## Progress table: defect formation energy, maximum shift of a host atom and outward shift of the neighbours of tungsten vacancies

I have now computed defect formation energy, maximum shift of a host atom and outward shift of the neighbours for 19 tungsten vacancies with PBEsol, running GPAW 26.7.0, and the results are collected in the following table.

| crystal | crystal structure | defect | defect formation energy (eV) | max. shift of a host atom (Å) | mean outward shift of neighbours (Å) |
|---|---|---|---|---|---|
| Nb2W3 | I4/mmm | W vacancy (next to 8 W), cell of 24 atoms | 4.715 | 0.0 | −0.04 |
| W2MoSi6 | Fmmm | W vacancy, cell of 26 atoms | 3.466 | 0.0 | −0.03 |
| WMo2S6 | – | W vacancy, sheet, cell of 35 atoms | 7.491 | 0.0 | 0.04 |
| WSi2 | I4/mmm | W vacancy, −0.5% biaxial strain in the (001) plane, cell of 26 atoms | 3.315 | 0.0 | −0.03 |
| TaWSi4 | Cmmm | W vacancy, cell of 35 atoms | 4.510 | 0.1 | −0.06 |
| WSeS | – | W vacancy, sheet, cell of 35 atoms | 6.210 | 0.1 | 0.01 |
| WB | Cmcm | W vacancy, cell of 27 atoms | 1.472 | 0.1 | −0.07 |
| TaNbW5Mo | R3m | W vacancy (next to 1 Mo, 1 Nb, 3 Ta and 9 W), cell of 31 atoms | 3.710 | 0.1 | −0.02 |
| W3Si5Ge | Fmm2 | W vacancy (next to 1 Ge and 9 Si), cell of 26 atoms | 3.187 | 0.1 | −0.03 |
| W2B | I4/mcm | W vacancy, cell of 23 atoms | 2.851 | 0.1 | −0.04 |
| Ti2WSi6 | C222 | W vacancy, cell of 35 atoms | 3.601 | 0.1 | −0.05 |
| TaNbW2C4 | P3m1 | W vacancy (site 1 of 2), cell of 31 atoms | 1.720 | 0.1 | −0.02 |
| ReW3 | Pm-3n | W vacancy, cell of 31 atoms | 2.971 | 0.1 | −0.04 |
| Cr2WSi6 | C222 | W vacancy, cell of 35 atoms | 2.568 | 0.1 | −0.09 |
| RbW2O6 | Fm-3m | W vacancy, cell of 35 atoms | 12.694 | 0.2 | 0.14 |
| WMoO6 | P4cc | W vacancy, cell of 31 atoms | 18.683 | 0.2 | −0.01 |
| W3TeS5 | – | W vacancy (next to 6 S), sheet, cell of 26 atoms | 6.822 | 0.2 | 0.00 |
| W3SeS5 | – | W vacancy (next to 5 S and 1 Se), sheet, cell of 26 atoms | 6.767 | 0.4 | −0.02 |
| W2SnSe2S4 | – | W vacancy (next to 3 S and 3 Se), sheet, cell of 26 atoms | 4.605 | 0.7 | 0.12 |

Of the crystals in the table, the W vacancy in RbW2O6 has the largest outward shift of the neighbours (0.14 Å) and the W vacancy in Cr2WSi6 the smallest outward shift of the neighbours (−0.09 Å). I see a general tendency for a higher defect formation energy to go with a larger outward shift of the neighbours. The trend does not hold for the W vacancy in TaWSi4 and the W vacancy in TaNbW2C4. Although the defect formation energy of the W vacancy in TaWSi4 is higher (4.510 eV compared with 1.720 eV), its outward shift of the neighbours of −0.06 Å is smaller than the −0.02 Å of the W vacancy in TaNbW2C4. The mean outward shift of the neighbours differs between the two groups, at 0.04 Å for the 3 crystals that contain selenium and −0.02 Å for all others. Each defect here is neutral, and its energy assumes that atoms are exchanged with the pure elements.